Calculated minimum optical phonon frequency, mean nearest-neighbour distance, band gap and isotopically pure lattice thermal conductivity at 300 K of crystals that contain gallium

Listed below are 7 crystals that contain gallium with their minimum optical phonon frequency, mean nearest-neighbour distance, band gap and isotopically pure lattice thermal conductivity at 300 K. The values were calculated in the unnamed code at the PBEsol level.

```
crystal     structure  min. optical phonon at Γ (cm⁻¹)  mean nearest-neighbour distance (Å)  band gap (eV)  lattice thermal conductivity at 300 K, single isotopes (W/(m K))
Al2Ga2SbP3       Amm2                            47.77                               2.3990            0.2                                                                23
AlGaIn2As4      P-4m2                            48.77                               2.5097            0.2                                                                16
Ga7As6P           R3m                            35.09                               2.4276            0.6                                                                29
GaIn3P4          Pmm2                            61.38                               2.4526            0.7                                                                37
Ga4AsP3          P3m1                            54.67                               2.3691            0.9                                                                45
Al4GaP5           I-4                           131.56                               2.3646            1.5                                                                36
GaAlN2         Pmc2_1                           140.09                               1.9049            3.0                                                               134
```

Crystals with a larger band gap mostly had a smaller mean nearest-neighbour distance. One counterexample was GaIn3P4, whose band gap of 0.7 eV was larger than that of Al2Ga2SbP3, at 0.2 eV. Its mean nearest-neighbour distance, 2.4526 Å, was nevertheless larger than the 2.3990 Å found for Al2Ga2SbP3. The calculated mean nearest-neighbour distance was largest for AlGaIn2As4 (2.5097 Å) and smallest for GaAlN2 (1.9049 Å).